Computed distance to the site's neighbours and change in volume per atom of point defects in crystals that contain selenium

The distance to the site's neighbours and change in volume per atom given here for 14 point defects in crystals that contain selenium were obtained by calculation, using r2SCAN+D3(BJ) as implemented in the unnamed code.

```
crystal     crystal structure                      defect  mean distance to neighbours (Å)  change in volume (%)
SnSe2               CdI2 type   P-doped, cell of 27 atoms                           2.5647                 -1.98
PtSe2               CdI2 type  Mg-doped, cell of 27 atoms                           2.6205                 -0.11
MoSeS                  P6_3mc  Bi-doped, cell of 24 atoms                           2.6779                  5.27
TaSn2Se4S2               P3m1  Cl-doped, cell of 36 atoms                           2.8005                  1.26
HfTaTeSe3                  Pm  Cl-doped, cell of 24 atoms                           2.6345                 -0.35
InSe                      R3m  Pd-doped, cell of 28 atoms                           2.5070                 -1.15
TiSnSe3S                   Pm                      25% Sc                           2.6692                  0.25
W2SeS3                  P-3m1                    4.17% As                           2.5257                 -0.03
TiSe2               CdI2 type  Mg-doped, cell of 27 atoms                           2.6487                  0.07
Zr2TiSe4S2               P3m1  Ta-doped, cell of 36 atoms                           2.5949                 -1.63
Bi2SeO2                I4/mmm  Sb-doped, cell of 25 atoms                           3.5661                  2.25
Mo4Se5S3                   Cm  Ta-doped, cell of 24 atoms                           2.5242                  0.37
TaSe2                     R3m   P-doped, cell of 24 atoms                           2.4384                 -0.65
KNaSe            half-Heusler  As-doped, cell of 24 atoms                           3.1838                  1.10
```

Looking at the change in volume per atom and the distance to the site's neighbours side by side, the two tend to rise together. Not every pair follows the trend. Ta-doped Mo4Se5S3, whose change in volume per atom is larger than that of Cl-doped HfTaTeSe3 (0.37 % versus -0.35 %), has a distance to the site's neighbours of 2.5242 Å, which is smaller than the 2.6345 Å found for Cl-doped HfTaTeSe3. Bi-doped MoSeS has the largest change in volume per atom in this set, 5.27 %, while P-doped SnSe2 has the smallest, -1.98 %.